Table of calculated band gaps: crystals that contain aluminium

The table lists the band gaps of 14 crystals that contain aluminium, calculated with DD-PBE0 in the unnamed code. All calculations use structures relaxed beforehand with r2SCAN. We take the mean atomic mass from the formula, not from the calculations.

| crystal | mean atomic mass (u) | band gap (eV) |
|---|---|---|
| ZnAlSbSe (R3m) | 73.3 | 0.8 |
| AlAuSe2 (I-42d) | 95.5 | 0.9 |
| AlGaTe5 (I-4) | 105.0 | 1.7 |
| AlSb (zinc blende) | 74.4 | 1.7 |
| AlAuS2 (I-42d) | 72.0 | 1.9 |
| AlCuSe2 (I-42d) | 62.1 | 2.1 |
| AlGaSe5 (I-4) | 70.2 | 2.3 |
| AlGaS5 (I-4) | 36.7 | 2.8 |
| ZnAlPSe (R3m) | 50.6 | 3.0 |
| AlAgS2 (I-42d) | 49.7 | 3.4 |
| Al2Se2S (Imm2) | 48.8 | 3.7 |
| LiAlS2 (I-42d) | 24.5 | 5.3 |
| NaAlS2 (I-42d) | 28.5 | 5.6 |
| NbAlO4 (C2/m) | 30.6 | 5.9 |

The largest band gap belongs to NbAlO4 (5.9 eV), the smallest to ZnAlSbSe (0.8 eV). A higher mean atomic mass tends to go with a smaller band gap in this table. The tendency does not hold between AlGaTe5 and ZnAlSbSe: the mean atomic mass is 105.0 u for AlGaTe5 and 73.3 u for ZnAlSbSe, but the band gap is 1.7 eV for AlGaTe5 and 0.8 eV for ZnAlSbSe, so AlGaTe5 has the larger band gap. Another exception involves AlAgS2 and AlGaS5. The mean atomic mass of AlAgS2 is higher than that of AlGaS5, at 49.7 u versus 36.7 u, but its band gap of 3.4 eV is larger than the 2.8 eV of AlGaS5. Replacing one element by the next heavier one in its group lowers the band gap at each step: AlGaS5 2.8 eV, AlGaSe5 2.3 eV, AlGaTe5 1.7 eV.